Computed values for elemental crystals: shortest interatomic distance, minimum direct gap and width of the top valence band

The following table contains the shortest interatomic distance, minimum direct gap and width of the top valence band of 6 elemental crystals. None of the values are measured. They were obtained from calculations with r2SCAN in the unnamed plane-wave code.

```
crystal        shortest distance (Å)  minimum direct gap (eV)  top valence band width (eV)
Te (P3_121)                    2.827                      0.6                          2.2
Si (P6_3/mmc)                  2.353                      1.4                          3.6
Si (diamond)                   2.357                      2.7                          4.0
C (diamond)                    1.542                      5.9                          8.8
Ge (diamond)                   2.457                      0.4                          4.0
B (R-3m)                       1.667                      2.0                          2.2
```

Of all the entries, C shows the smallest shortest interatomic distance and Te the largest, with values of 1.542 Å and 2.827 Å respectively. The minimum direct gap and the shortest interatomic distance tend to move in opposite directions: most crystals with a larger minimum direct gap have a smaller shortest interatomic distance. The comparison of Te with Ge runs against this pattern. Although Te has a larger minimum direct gap (0.6 eV versus 0.4 eV), its shortest interatomic distance of 2.827 Å is larger than that of Ge (2.457 Å).